**Calculated mean nearest-neighbour distance and density for crystals of four elements**

Here are mean nearest-neighbour distance and density for 8 crystals of four elements. None of these are measured. They were calculated with PBEsol in VASP. Mean atomic mass comes from the formula alone. No calculation is needed.

| crystal | mean nearest-neighbour distance (Å) | density (g/cm³) | mean atomic mass (u) |
|---|---|---|---|
| Ti2MnNiO6 (R3) | 1.91 | 5.0 | 30.5 |
| Ge3SnTe2S2 (P4/mmm) | 2.83 | 5.6 | 82.0 |
| In4SeSO4 (P-6m2) | 2.31 | 6.9 | 63.4 |
| Ta3VN4O4 (Cm) | 1.89 | 7.7 | 59.5 |
| YScGaAu (P4_2/mmc) | 2.99 | 8.1 | 100.1 |
| MgHf2CdO6 (R3) | 2.05 | 8.1 | 59.0 |
| TaGaPb2N4 (P4mm) | 2.06 | 10.2 | 90.1 |
| InAu4Pd2Bi (P4/mmm) | 2.85 | 15.3 | 165.6 |

Compare mean nearest-neighbour distance and mean atomic mass. In most cases, the crystal with the larger mean nearest-neighbour distance also has the higher mean atomic mass. Ti2MnNiO6 and Ta3VN4O4 are one exception. The mean nearest-neighbour distance of Ti2MnNiO6 is larger (1.91 Å against 1.89 Å). But its mean atomic mass is lower (30.5 u against 59.5 u). The mean nearest-neighbour distance ranges from 1.89 Å for Ta3VN4O4 to 2.99 Å for YScGaAu. Ge3SnTe2S2 and InAu4Pd2Bi have nearly the same mean nearest-neighbour distance: 2.83 Å and 2.85 Å. Their mean atomic mass differs clearly: 82.0 u against 165.6 u.